For 10 crystals of space group Imma that contain tin I calculated volume per atom and formation energy with PBEsol. The runs were done in GPAW, and the results are in the table.

| crystal | volume per atom (Å³) | formation energy (eV/atom) |
|---|---|---|
| MoSnS4 | 21.76 | -0.49 |
| SnSeS | 24.67 | -0.40 |
| MgZnSnO4 | 11.39 | -1.90 |
| SiGeSn | 25.46 | 0.11 |
| InSn | 25.76 | 0.01 |
| HfSnS4 | 22.82 | -0.96 |
| SrSnO3 | 13.22 | -2.33 |
| TiSnS4 | 21.15 | -0.84 |
| CaTa2SnO7 | 13.21 | -2.67 |
| Sn4Se3S | 25.49 | -0.49 |

The formation energy of SiGeSn is the highest in the set (0.11 eV/atom), and that of CaTa2SnO7 is the lowest (-2.67 eV/atom). Formation energy tends to follow volume per atom: the entries with a larger volume per atom mostly show a higher formation energy. Compare Sn4Se3S with SnSeS: volume per atom 25.49 Å³ against 24.67 Å³, so Sn4Se3S has the larger volume per atom. Its formation energy, -0.49 eV/atom, is still lower than the -0.40 eV/atom of SnSeS. For the 3 entries that contain oxygen, the average formation energy comes to -2.30 eV/atom, and for the remainder to -0.44 eV/atom.